The following table gives calculated density of states near the Fermi level and mean nearest-neighbour distance for 10 crystals that contain bismuth. The calculations used r2SCAN as implemented in VASP 6.6.1. The mean atomic mass is determined by the formula and is independent of the calculations.

\begin{tabular}{lrrrr}
\hline
crystal & structure & DOS within 0.2 eV of the Fermi level (states/eV per atom) & mean nearest-neighbour distance (Å) & mean atomic mass (u) \\
\hline
AlRu2BiO6 & R3 & 0.84 & 1.986 & 53.4 \\
NaSrNbBiO6 & F-43m & 0.17 & 2.185 & 50.8 \\
Be3AlBi2P & P-6m2 & 0.22 & 2.390 & 71.9 \\
CoBi & NiAs type & 0.76 & 2.659 & 134.0 \\
Rh2Bi & antifluorite & 0.47 & 2.669 & 138.3 \\
PtBi2 & P31m & 0.38 & 2.786 & 204.3 \\
Ti3Bi & P6\_3/mmc & 1.47 & 2.880 & 88.1 \\
WBi2 & I4/mcm & 0.65 & 2.965 & 200.6 \\
BaPd2Bi2 & P4/mmm & 0.44 & 2.976 & 153.6 \\
GaBi & CsCl type & 0.55 & 3.200 & 139.4 \\
\hline
\end{tabular}

The density of states near the Fermi level is highest for Ti3Bi, with 1.47 states/eV per atom, and lowest for NaSrNbBiO6, with 0.17 states/eV per atom. The density of states near the Fermi level does not follow the mean nearest-neighbour distance in any evident manner here.